## Status of the electron affinity and effective hole mass calculations for single layers that contain sulfur

In this round I calculated electron affinity and effective hole mass for 10 single layers that contain sulfur using GPAW with PBE, and I list the values here. The starting point was a set of structures relaxed earlier with PBEsol.

```
crystal	electron affinity (eV)	hole mass (mₑ)
ZrHf2S6	5.20	0.25
Hf2Pt2Se3S5	4.72	0.27
Hf2SnS6	5.47	0.37
Ti2Se3S	5.64	0.40
ZrPtSn2Se4S4	5.23	0.42
HgSbS3	4.88	0.46
ScSbS3	4.30	0.48
PtSnS4	4.82	0.49
As2S3	3.79	0.64
PbSO3	1.63	5.03
```

Broadly, a crystal with a larger effective hole mass has a smaller electron affinity in these results. The trend fails for Ti2Se3S and ZrHf2S6. Ti2Se3S leads in effective hole mass, 0.40 mₑ to 0.25 mₑ, and yet its electron affinity of 5.64 eV is larger than the 5.20 eV of ZrHf2S6. The same kind of exception appears for ZrPtSn2Se4S4 and Hf2Pt2Se3S5. With 0.42 mₑ, the effective hole mass of ZrPtSn2Se4S4 is larger than the 0.27 mₑ of Hf2Pt2Se3S5, yet the electron affinity of ZrPtSn2Se4S4, 5.23 eV, is larger than that of Hf2Pt2Se3S5, 4.72 eV. Among these results, ZrHf2S6 has the smallest effective hole mass (0.25 mₑ) and PbSO3 the largest effective hole mass (5.03 mₑ).